## Computed elastic constant C11, elastic constant C12, maximum zone-centre phonon frequency without LO shift and shear modulus for a set of crystals of space group R3m

The table lists the elastic constant C11, elastic constant C12, maximum zone-centre phonon frequency without LO shift and shear modulus of 15 crystals of space group R3m, calculated with PBEsol in VASP.

| crystal | C11 (GPa) | C12 (GPa) | max. phonon at Γ, no LO shift (cm⁻¹) | shear modulus (GPa) |
|---|---|---|---|---|
| ZnS | 127 | 60 | 337 | 34.25 |
| Al2GaIn2As5 | 114 | 41 | 363 | 33.64 |
| Cd4Te2SeS | 70 | 37 | 265 | 14.50 |
| MgTe | 53 | 30 | 270 | 11.36 |
| Si4SnC5 | 419 | 103 | 920 | 150.66 |
| BeCd3SeS3 | 100 | 49 | 476 | 22.99 |
| SiSnC2 | 342 | 89 | 806 | 117.06 |
| Cd5TeS4 | 78 | 50 | 292 | 13.63 |
| AlGa2InSb4 | 87 | 32 | 316 | 26.43 |
| Al5Sb3P2 | 111 | 39 | 430 | 33.25 |
| In4SbAs2P | 89 | 39 | 301 | 24.22 |
| In5Sb3P2 | 82 | 35 | 299 | 22.45 |
| Ga5Sb3P2 | 114 | 35 | 349 | 36.46 |
| InAlSb2 | 85 | 32 | 307 | 24.43 |
| GaHgSbS | 87 | 34 | 311 | 24.02 |

Si4SnC5 has the highest elastic constant C11 in the table, at 419 GPa, while MgTe has the lowest, at 53 GPa. There is a broad tendency for the elastic constant C11 and the shear modulus to rise together, with some exceptions. BeCd3SeS3 and InAlSb2 run against this trend. The elastic constant C11 of BeCd3SeS3 is higher (100 GPa versus 85 GPa), while its shear modulus is lower (22.99 GPa versus 24.43 GPa). The elastic constant C11 shows no steady trend through Al5Sb3P2 111 GPa, Ga5Sb3P2 114 GPa, In5Sb3P2 82 GPa, where a single element is exchanged for the next one down the group. Not all of these crystals need be possible to make. Calculations like these do not decide that, and some exist only on paper.